# Calculated density, mean nearest-neighbour distance and band gap of crystals that contain sulfur

For this report I calculated the density, mean nearest-neighbour distance and band gap of 6 crystals that contain sulfur, using r2SCAN+D4 in the unnamed code, and the results are gathered in the table below.

| crystal | structure | density (g/cm³) | mean nearest-neighbour distance (Å) | band gap (eV) |
|---|---|---|---|---|
| H2C5S2BrN2 | P2_1/c | 2.1 | 1.35 | 1.43 |
| H2C6S2I2O | P-1 | 3.1 | 1.42 | 0.00 |
| CuCSN | R3m | 3.0 | 1.47 | 2.33 |
| ZnS | P6_3mc | 4.2 | 2.32 | 2.78 |
| Ga8Se5S3 | P3m1 | 4.6 | 2.41 | 1.55 |
| CdS | zinc blende | 4.8 | 2.54 | 1.57 |

Of the crystals in the table, CdS has the largest mean nearest-neighbour distance (2.54 Å) and H2C5S2BrN2 has the smallest mean nearest-neighbour distance (1.35 Å). On the whole, crystals with a larger mean nearest-neighbour distance also have a higher density, although the pattern is not perfect. CuCSN goes against this. Its mean nearest-neighbour distance is larger than that of H2C6S2I2O (1.47 Å against 1.42 Å), yet its density is lower (3.0 g/cm³ against 3.1 g/cm³). The calculations say nothing about whether all these crystals can be made, and a number of them exist only on paper.